**Mean nearest-neighbour distance, formation energy, density and band gap for crystals of space group P-3m1**

For 6 crystals of space group P-3m1, the table shows mean nearest-neighbour distance, formation energy, density and band gap. These are results of PW91 calculations run in GPAW.

| crystal | mean nearest-neighbour distance (Å) | formation energy (eV/atom) | density (g/cm³) | band gap (eV) |
|---|---|---|---|---|
| CdPb2Se3 | 2.99 | -0.5386 | 7.7 | 0.481 |
| AlInCu2O4 | 1.92 | -1.5216 | 5.7 | 0.668 |
| AlGaCu2O4 | 1.91 | -1.7069 | 5.5 | 1.154 |
| ScAlCu2O4 | 1.91 | -2.1930 | 4.7 | 1.796 |
| Ba2SrO3 | 2.71 | -2.5874 | 5.6 | 2.466 |
| La2O3 | 2.44 | -3.4456 | 6.5 | 3.852 |

Ranking by band gap gives the list by formation energy turned upside down. The 3 crystals that contain copper have a mean band gap of 1.206 eV. The others average 2.266 eV. At the top of the range in band gap stands La2O3, with 3.852 eV. At the bottom stands CdPb2Se3, with 0.481 eV.